# Table of band gap and formation energy for crystals of three elements

For 7 crystals of three elements I computed band gap and formation energy at the SCAN level in VASP. The table gives the values. Unlike the other values, the mean atomic mass follows from the formula alone.

```
crystal   structure  band gap (eV)  formation energy (eV/atom)  mean atomic mass (u)
TlAuBi2      P4/mmm            0.0                       0.203                   205
TaNbGe         P3m1            0.0                      -0.014                   115
Nb2PtSi2       Immm            0.0                      -0.831                    87
Na2PbO2        C2/c            2.1                      -1.353                    57
AlInP2          R3m            1.7                      -0.513                    51
HfMoO5           Pm            1.2                      -2.741                    51
ZrSi2N4      spinel            3.5                      -1.131                    29
```

The formation energy and the mean atomic mass tend to rise together: a higher formation energy usually comes with a higher mean atomic mass. AlInP2 and Na2PbO2 are an exception. AlInP2 has the higher formation energy (-0.513 eV/atom against -1.353 eV/atom). Yet its mean atomic mass is lower, at 51 u against 57 u. The largest value of formation energy in this set, 0.203 eV/atom, is that of TlAuBi2. The smallest, -2.741 eV/atom, is that of HfMoO5.